**Elastic constant C33, elastic constant C44 and volume per atom of crystals of four elements**

The following table gives the elastic constant C33, elastic constant C44 and volume per atom for 11 crystals of four elements. Every entry is the result of a PET-OMat-S calculation performed with UPET.

```
crystal              C33 (GPa)  C44 (GPa)  volume per atom (Å³)
Ti3Cr2MoN6 (P-6)           537      115.4                  10.0
Ta2NbCo8Mo (P3m1)          339       79.8                  12.5
Ti2TaRu4W (P4/mmm)         301       81.8                  15.1
Ta4AlInC2 (P-6m2)          299      123.3                  15.2
Zr4BS2N (P-3m1)            288      120.2                  15.7
Hf2CoNi3Si4 (P-4m2)        260       93.5                  13.5
Mn2GaInNi4 (R-3m)          248       33.1                  13.0
K2ZrWO6 (P4/mmm)           243       74.6                  13.8
Ca2Hg2SbAs (P4mm)           87        6.0                  31.5
Sc2Mn2N3Cl3 (P-6m2)         45       12.8                  16.3
CsYBr2Cl2 (R3m)             29       11.6                  35.2
```

The largest volume per atom in the table belongs to CsYBr2Cl2 and the smallest to Ti3Cr2MoN6. Looking down the table, I see that the crystals with a higher elastic constant C33 mostly show a smaller volume per atom. Consider Ti2TaRu4W and Mn2GaInNi4. The elastic constant C33 is 301 GPa for Ti2TaRu4W and 248 GPa for Mn2GaInNi4, so Ti2TaRu4W has the higher elastic constant C33. Its volume per atom, however, is larger: 15.1 Å³, as against 13.0 Å³.